# Lattice parameter c and band gap of crystals of space group R-3c from calculation

The table lists 7 crystals of space group R-3c with their lattice parameter c and band gap, calculated with revPBE+D3(BJ) in CP2K. A band gap from revPBE+D3(BJ) is typically smaller than the measured one.

```
crystal    c (Å)  band gap (eV)
AlF3     12.5724            8.2
Al2O3    12.9644            6.3
GaF3     13.3774            4.8
Ga2O3    13.5437            2.5
LiS3N    16.4473            0.0
Ga2S3    16.4593            0.7
In2S3    17.4147            0.5
```

Of all entries, AlF3 has the largest band gap (8.2 eV) and LiS3N has the smallest (0.0 eV). The lattice parameter c and the band gap tend to move in opposite directions: a larger lattice parameter c usually means a smaller band gap. For Ga2S3 and LiS3N, the lattice parameter c is 16.4593 Å and 16.4473 Å, and the band gap is 0.7 eV and 0.0 eV. Here the crystal with the larger lattice parameter c has the larger band gap, against the tendency. Averaged over the 3 crystals that contain sulfur, the band gap is 0.4 eV. For the remaining crystals the mean is 5.4 eV.